## Data for crystals of space group R-3m: volume per atom and effective electron mass

Below are 14 crystals of space group R-3m with their volume per atom and effective electron mass. All values are calculated, with PBEsol in VASP 6.6.1.

```
crystal,volume per atom (Å³),electron mass (mₑ)
Cs4AsF,39.00,0.19
Ca2SbI,33.43,0.37
CsLuS2,26.81,0.42
Na4TlBrCl4,24.57,1.05
SnSiO4,22.42,0.54
InAg7O4,17.52,0.22
SrPbF4,16.52,0.59
Sn2SO3,16.49,0.29
NaN3,14.57,1.48
Mg2NCl,13.85,0.24
Ca3P2O8,11.31,0.53
ScAl3Cd2O8,11.08,0.31
Na3Li2F5,10.60,0.66
Zn2Al3GaO8,9.71,0.32
```

Of the crystals listed, Cs4AsF has the largest volume per atom (39.00 Å³) and Zn2Al3GaO8 the smallest volume per atom (9.71 Å³). In these data the volume per atom shows no clear dependence on the effective electron mass. I cannot tell from these calculations whether every crystal listed here can be made. Some are known only on paper.